## Table: volume per atom, elastic constant C44 and elastic constant C13 of crystals that contain indium

Runs in CP2K with PBE gave the volume per atom, elastic constant C44 and elastic constant C13 of the 19 crystals that contain indium listed in the table.

```
crystal    structure  volume per atom (Å³)  C44 (GPa)  C13 (GPa)
LuGa2InO6      P-3m1                12.268       94.4     126.72
GaInN2        P4/mmm                11.762      135.3     123.16
YAl2InN4       P-42m                13.716       66.1     119.69
Ga2InN3        I-4m2                13.273      109.0     118.51
Sc2InBiN4     P4/mmm                13.496       85.9      92.86
InAlN2          P3m1                13.349       61.7      84.33
YInN2           R-3m                13.999       61.4      80.09
LaIn2N3        P-3m1                15.021       53.9      79.25
In2PN           P3m1                21.205       27.0      47.36
AlIn2P2N        P3m1                21.103       33.3      44.76
AlInAs2        P-4m2                26.485       41.2      42.68
In2BAs3         P3m1                24.473       26.8      35.31
GaInP2          P3m1                23.854       31.6      32.13
GaInAs2         P3m1                26.937       24.8      25.64
ZnIn2Se4         I-4                28.541       23.2      22.21
Al2InBi3        P3m1                35.564       17.1      20.69
GaInHgTe4        I-4                36.181       19.2      20.36
LiInS2          P3m1                23.687       10.3      15.95
LiInSe        P4/mmm                25.977        4.3       0.83
```

In most cases, a crystal with a higher elastic constant C44 also showed a higher elastic constant C13. One case ran the other way: AlInAs2, with the higher elastic constant C44 (41.2 GPa against 27.0 GPa for In2PN), had an elastic constant C13 of 42.68 GPa, lower than the 47.36 GPa of In2PN. The highest elastic constant C44 in the table was found for GaInN2, at 135.3 GPa. The lowest elastic constant C44 was that of LiInSe, at 4.3 GPa.